What follows are calculated Debye temperature, maximum zone-centre phonon frequency without LO shift and minimum optical phonon frequency for 8 crystals of space group P4/mmm. I did the calculations in UPET at the PET-MAD-S 1.6 level.

```
crystal  elastic Debye temperature (K)  max. phonon at Γ, no LO shift (cm⁻¹)  min. optical phonon at Γ (cm⁻¹)
Ni2SO                           439.00                                 395.5                             48.2
LaYP2                           377.93                                 255.8                            100.9
TiTaRu2                         344.08                                 235.2                            126.0
MgPbS2                          294.51                                 196.2                           -102.2
In2SbP                          264.98                                 180.9                            -59.8
NaLiBr2                         242.68                                 188.0                             21.6
Pb2SeS                          196.03                                  77.5                            -45.3
HgSnTeS                         190.63                                 161.5                           -151.1
```

I see a general trend: a higher maximum zone-centre phonon frequency without LO shift usually comes with a higher Debye temperature. Compare NaLiBr2 with In2SbP. The maximum zone-centre phonon frequency without LO shift of NaLiBr2 is 188.0 cm⁻¹, that of In2SbP 180.9 cm⁻¹, but the Debye temperature of NaLiBr2, 242.68 K, is lower than that of In2SbP, 264.98 K. I get the highest Debye temperature for Ni2SO (439.00 K) and the lowest Debye temperature for HgSnTeS (190.63 K). A quick word on the phonon frequencies in the table: where a value is negative, it stands for an imaginary frequency, and that tells us the structure isn't stable as it stands.